Here are 9 crystals that contain zinc with their elastic constant C13, elastic constant C11 and Debye temperature, calculated with PBEsol using the unnamed code.

| crystal | structure | C13 (GPa) | C11 (GPa) | elastic Debye temperature (K) |
|---|---|---|---|---|
| ZnNiRu2 | P4/mmm | 210.16 | 334 | 330.3 |
| ZnWN2 | P6_3/mmc | 137.88 | 572 | 493.0 |
| Ti2Zn | P6_3/mmc | 63.88 | 189 | 391.0 |
| ZnCu2PbS4 | I-42m | 63.61 | 93 | 261.5 |
| Y3Zn2Cu | P4/mmm | 51.56 | 106 | 286.6 |
| ZnHgS2 | P6_3mc | 47.95 | 92 | 226.2 |
| ZnTlAsSe | R3m | 31.46 | 87 | 203.1 |
| Zn2Cd3Te5 | R3m | 29.16 | 69 | 179.5 |
| Zn2HgTe3 | P6_3mc | 28.08 | 72 | 182.9 |

There is a tendency for a higher Debye temperature to come with a higher elastic constant C11. Ti2Zn and ZnNiRu2 go the other way. The Debye temperature is 391.0 K for Ti2Zn and 330.3 K for ZnNiRu2, so higher for Ti2Zn, but the elastic constant C11 of Ti2Zn is lower, 189 GPa against 334 GPa.